**Formation energy, Young's modulus and bulk modulus of crystals of space group Pmmm**

The table lists 15 crystals of space group Pmmm with their formation energy, Young's modulus and bulk modulus. All values were calculated with PET-OMat-S in UPET.

```
crystal	formation energy (eV/atom)	Young's modulus (GPa)	bulk modulus (GPa)
TaCoRhRu	-0.3233	321.5	244.8
NbCr5C6	0.0730	356.7	234.8
Al2Ni3Pt3	-0.6228	213.1	198.9
Pd3Pt3Si2	-0.3836	187.6	198.1
MnFe2Ni7Pt2	-0.1641	236.8	171.9
CrFePt2	-0.1871	298.7	168.5
MnFe2Ni4Pd	-0.0477	185.8	158.0
Zn2NiPt	-0.4045	164.9	157.6
FeCoPd2	-0.0080	192.1	150.0
Co3PdSi8	-0.3961	110.0	145.4
MnCoPdPt	-0.1691	214.3	139.0
MnCoPd2	-0.0609	163.6	129.6
Sc4AlInOs2	-0.5095	137.3	100.5
Li2Al3Ga	0.1077	55.1	44.8
SrCaAsCl	-1.6536	59.4	35.8
```

Crystals with a higher Young's modulus mostly have a higher bulk modulus as well. There are exceptions. Among the departures from this tendency is MnCoPdPt. Its Young's modulus of 214.3 GPa exceeds the 185.8 GPa of MnFe2Ni4Pd, whereas its bulk modulus (139.0 GPa) is lower than the 158.0 GPa found for MnFe2Ni4Pd. Of all crystals here, NbCr5C6 has the highest Young's modulus. Its value is 356.7 GPa. The lowest Young's modulus belongs to Li2Al3Ga, with 55.1 GPa.